### Results for crystals of 5 elements: density and volume per atom

We calculated density and volume per atom for 9 crystals of 5 elements with PET-OMat-S in UPET 0.3.1, and the results are collected in the table below. Mean atomic mass is listed for reference only. It comes from the formula, not from the calculations.

```json
[
  {"crystal": "ZrHfTaNb2N5", "structure": "Imm2", "mean atomic mass (u)": 70.7, "density (g/cm³)": 10.35, "volume per atom (Å³)": 11.3},
  {"crystal": "NiPd2PtSiGe3", "structure": "Pm", "mean atomic mass (u)": 89.1, "density (g/cm³)": 9.46, "volume per atom (Å³)": 15.6},
  {"crystal": "Ti2TaNbAl4Ru8", "structure": "I4/mmm", "mean atomic mass (u)": 80.4, "density (g/cm³)": 9.22, "volume per atom (Å³)": 14.5},
  {"crystal": "LuFeNiB2C", "structure": "I-4m2", "mean atomic mass (u)": 53.9, "density (g/cm³)": 8.38, "volume per atom (Å³)": 10.7},
  {"crystal": "RbYb2TlSe2S2", "structure": "R3m", "mean atomic mass (u)": 107.3, "density (g/cm³)": 6.41, "volume per atom (Å³)": 27.8},
  {"crystal": "Ge2BiSbTeSe4", "structure": "Cm", "mean atomic mass (u)": 102.2, "density (g/cm³)": 5.75, "volume per atom (Å³)": 29.5},
  {"crystal": "MgZnCd2Te3S", "structure": "P1", "mean atomic mass (u)": 91.2, "density (g/cm³)": 4.86, "volume per atom (Å³)": 31.2},
  {"crystal": "Sc8Al2GaInN12", "structure": "P-1", "mean atomic mass (u)": 31.9, "density (g/cm³)": 4.81, "volume per atom (Å³)": 11.0},
  {"crystal": "CaYScTe2Se2", "structure": "P2/m", "mean atomic mass (u)": 83.9, "density (g/cm³)": 4.62, "volume per atom (Å³)": 30.1}
]
```

Sorting by volume per atom mostly sorts by mean atomic mass as well: crystals with a larger volume per atom generally show a higher mean atomic mass. The trend breaks for MgZnCd2Te3S and RbYb2TlSe2S2. With 31.2 Å³ against 27.8 Å³, the volume per atom of MgZnCd2Te3S is larger, while its mean atomic mass of 91.2 u is lower than the 107.3 u of RbYb2TlSe2S2.

Crystals that contain tellurium (3 of them) average 30.3 Å³ in volume per atom, compared with 15.2 Å³ for the remainder. The largest volume per atom in the table belongs to MgZnCd2Te3S, at 31.2 Å³, and the smallest to LuFeNiB2C, at 10.7 Å³.